# Data set on films with (11-20) faces that contain sulfur: ionisation energy, minimum direct gap and electron affinity

Calculated values of ionisation energy, minimum direct gap and electron affinity are given for 10 films with (11-20) faces that contain sulfur. All calculations were carried out in SIESTA at the PBE level.

| crystal | crystal structure | film | ionisation energy (eV) | minimum direct gap (eV) | electron affinity (eV) |
|---|---|---|---|---|---|
| LiCuS(11-20) | P6_3/mmc | 3.9 Å | 4.183 | 2.60 | 1.58 |
| Ge4SnTe4S(11-20) | R3m | 6.3 Å | 4.866 | 0.81 | 4.13 |
| GaCuSeS(11-20) | P3m1 | 7.9 Å | 4.933 | 0.61 | 4.33 |
| Hg5Te2Se2S(11-20) | R3m | 4.5 Å | 5.264 | 1.62 | 3.64 |
| Be3CdTe2S2(11-20) | R3m | 9.8 Å | 5.338 | 1.98 | 3.51 |
| MgZn3Te2S2(11-20) | P3m1 | 8.3 Å | 5.457 | 2.19 | 3.27 |
| MgHg4S5(11-20) | R3m | 4.2 Å | 5.795 | 1.88 | 3.91 |
| CdZnS2(11-20) | R3m | 9.9 Å | 5.901 | 2.04 | 3.86 |
| Cd5SeS4(11-20) | R3m | 8.5 Å | 5.963 | 1.78 | 4.18 |
| CdS(11-20) | wurtzite | 8.2 Å | 6.058 | 2.01 | 4.04 |

The smallest minimum direct gap was calculated for GaCuSeS(11-20), 0.61 eV, whereas LiCuS(11-20) reaches the largest minimum direct gap in the set, 2.60 eV. When the crystals are compared in pairs, the one with the larger electron affinity usually has the smaller minimum direct gap. A counterexample is CdS(11-20), whose electron affinity (4.04 eV) is larger than that of Hg5Te2Se2S(11-20) (3.64 eV) but whose minimum direct gap (2.01 eV) is larger than the value for Hg5Te2Se2S(11-20) (1.62 eV). Similarly, the results for CdZnS2(11-20) and Be3CdTe2S2(11-20) do not fit the tendency. With 3.86 eV and 3.51 eV, respectively, the electron affinity is larger for CdZnS2(11-20), but the minimum direct gap of CdZnS2(11-20), 2.04 eV, is larger than that of Be3CdTe2S2(11-20), 1.98 eV. A comparison of Ge4SnTe4S(11-20) and Cd5SeS4(11-20) shows that a similar electron affinity (4.13 eV, 4.18 eV) does not imply a similar minimum direct gap (0.81 eV, 1.78 eV).